# Films that contain phosphorus: ionisation energy and minimum direct gap

For 10 films that contain phosphorus we have calculated the ionisation energy and minimum direct gap with WC, and the runs were done in Quantum ESPRESSO. The results are tabulated below. The crystal structures had been relaxed beforehand with PBE.

```
crystal         crystal structure    film  ionisation energy (eV)  minimum direct gap (eV)
Hf2P2S(10-11)               P-3m1   6.2 Å                    3.80                      0.6
B2PN(11-20)                  P3m1   8.7 Å                    4.74                      1.0
In2AsP(100)                Pmn2_1   6.4 Å                    5.07                      0.6
InP(110)              zinc blende  12.6 Å                    5.17                      0.9
Al3AsP2(010)                 Imm2  17.8 Å                    5.47                      1.5
BP(110)               zinc blende  11.3 Å                    5.54                      1.0
Al2GaP3(11-20)               P3m1   7.8 Å                    5.63                      1.5
AlP(110)              zinc blende  11.7 Å                    5.70                      1.6
Al5As4P(11-20)                R3m   4.0 Å                    5.72                      2.1
AlPO4(001)                   P2_1   4.5 Å                    8.26                      5.5
```

Taken across the table, the crystals with the larger minimum direct gap mostly show the higher ionisation energy too. It does not hold for B2PN(11-20) against InP(110): minimum direct gap 1.0 eV against 0.9 eV, but ionisation energy 4.74 eV against 5.17 eV, so the ionisation energy of B2PN(11-20) is lower.